### Results: volumes per atom of crystals that contain tin

The values of volumes per atom shown here for 9 crystals that contain tin come from PBEsol calculations carried out in Quantum ESPRESSO. Unlike the other columns, the mean atomic mass comes straight from the formula rather than from the calculations.

| crystal | structure | mean atomic mass (u) | volume per atom (Å³) |
|---|---|---|---|
| Si3GeSn2N8 | Pm | 36.2 | 12.447 |
| BaSrZrSnO6 | F-43m | 53.1 | 14.033 |
| GeSnN2 | I-42d | 54.8 | 14.174 |
| SnSO | P2_13 | 55.6 | 15.714 |
| Cu2SnS3 | Cc | 57.0 | 19.498 |
| Ba3RuSn2O9 | P-3m1 | 59.6 | 13.635 |
| Ti3Sn | Cu3Au type | 65.6 | 17.365 |
| SiGe5Sn2 | I-42m | 78.6 | 25.130 |
| Sn3Bi2 | Pn-3m | 154.8 | 37.402 |

The volume per atom is largest for Sn3Bi2 and smallest for Si3GeSn2N8, at 37.402 Å³ and 12.447 Å³ respectively. The volume per atom and the mean atomic mass go roughly together in this table, in that a larger volume per atom usually comes with a higher mean atomic mass. This does not hold for GeSnN2 and Ba3RuSn2O9. The volume per atom of GeSnN2 is larger (14.174 Å³ against 13.635 Å³), but its mean atomic mass of 54.8 u is lower than the 59.6 u of Ba3RuSn2O9.